This entry collects formation energy, density and mean nearest-neighbour distance of 8 crystals that contain tellurium. We calculated everything with PET-MAD-S 1.6, using UPET 0.3.1. The mean atomic mass doesn't depend on the calculations at all. It follows from the formula.

```
crystal      structure  formation energy (eV/atom)  mean atomic mass (u)  density (g/cm³)  mean nearest-neighbour distance (Å)
GaPbBiTe4        I-4m2                     −0.1536                 142.3            6.814                                2.938
Au2SnTe3          Imm2                     −0.0815                 149.2            7.604                                2.733
ZnCd5Te6          C2/m                     −0.3927                 116.1            6.785                                2.840
Sc3AgAs2Te2      P-4m2                     −0.9484                  81.0            4.706                                2.699
Cd8Te4Se3S        P3m1                     −0.6533                 104.9            5.527                                2.673
ZnHg2Te2Se        Imm2                     −0.3654                 133.5            7.157                                2.675
ZnCd4Te5           R3m                     −0.5723                 115.3            5.661                                2.778
Cs2HgTeS        Pmc2_1                     −0.9968                 125.2            4.855                                2.917
```

The density of Au2SnTe3 is highest in the table at 7.604 g/cm³, while that of Sc3AgAs2Te2 is lowest at 4.706 g/cm³. On the whole, crystals with a higher density also have a higher formation energy, though not every pair follows this. Compare ZnHg2Te2Se with GaPbBiTe4: density is 7.157 g/cm³ and 6.814 g/cm³, formation energy is −0.3654 eV/atom and −0.1536 eV/atom. So ZnHg2Te2Se has the higher density but the lower formation energy.